Computed volume per atom, band gap and density for a set of crystals that contain sodium

We calculate the volume per atom, band gap and density of 14 crystals that contain sodium with PBE, using VASP 6.6.1, and collect the results in the table below. Unlike the other columns, the mean atomic mass comes from the chemical formula, not from a calculation.

```
crystal       structure  mean atomic mass (u)  volume per atom (Å³)  band gap (eV)  density (g/cm³)
NaYO2          I4_1/amd                 35.97                13.851           4.20            4.313
NaTaAgSbO6           R3                 52.96                12.205           1.89            7.205
Na3WN3               Cc                 42.12                15.724           1.78            4.448
Ba2NaCu2AgO4        P-1                 59.66                19.157           1.51            5.171
NaLiS2            P-6m2                 23.51                19.810           1.17            1.971
BaNaHfBiO6     P4_2/mmc                 64.38                14.668           1.16            7.288
K2NaAu3Sb2         R-3m                116.95                30.366           0.87            6.395
BaNaP             P-62m                 63.76                28.966           0.86            3.655
Na2MnZnAs2        P-4m2                 52.69                20.559           0.45            4.256
KNa           CsCl type                 31.04                53.665           0.00            0.961
NaInH4             R-3m                 23.64                11.605           0.00            3.382
Na6BiSb           P-6m2                 58.59                30.634           0.00            3.176
NaY2Zn8In          Pmm2                 69.89                19.437           0.00            5.971
Na2TaNbS6         Fm-3m                 51.22                22.594           0.00            3.764
```

The density ranges from 0.961 g/cm³ for KNa up to 7.288 g/cm³ for BaNaHfBiO6. As the mean atomic mass rises, the density tends to rise too.

Na6BiSb and NaYO2 go against the tendency. The mean atomic mass of Na6BiSb is higher (58.59 u, compared with 35.97 u), and still its density is lower: 3.176 g/cm³ compared with 4.313 g/cm³. Why is Na6BiSb less dense than NaYO2 when its atoms weigh more? Its atoms occupy 30.634 Å³ each, while those of NaYO2 occupy 13.851 Å³, and this more than makes up for the extra mass. BaNaP and Na3WN3 also break the trend: BaNaP has the higher mean atomic mass (63.76 u against 42.12 u), yet its density is lower (3.655 g/cm³ against 4.448 g/cm³). Although the atoms of BaNaP are heavier, it is the less dense of the two, because they take up more room: 28.966 Å³ per atom against 15.724 Å³ for Na3WN3. NaTaAgSbO6 (52.96 u) and Na2MnZnAs2 (52.69 u) hardly differ in mean atomic mass. Their density values, 7.205 g/cm³ and 4.256 g/cm³, differ clearly. Averaged over the 4 crystals that contain oxygen, the density comes to 5.994 g/cm³. The other crystals give a mean of 3.798 g/cm³.

Measured band gaps are usually larger than those that PBE gives.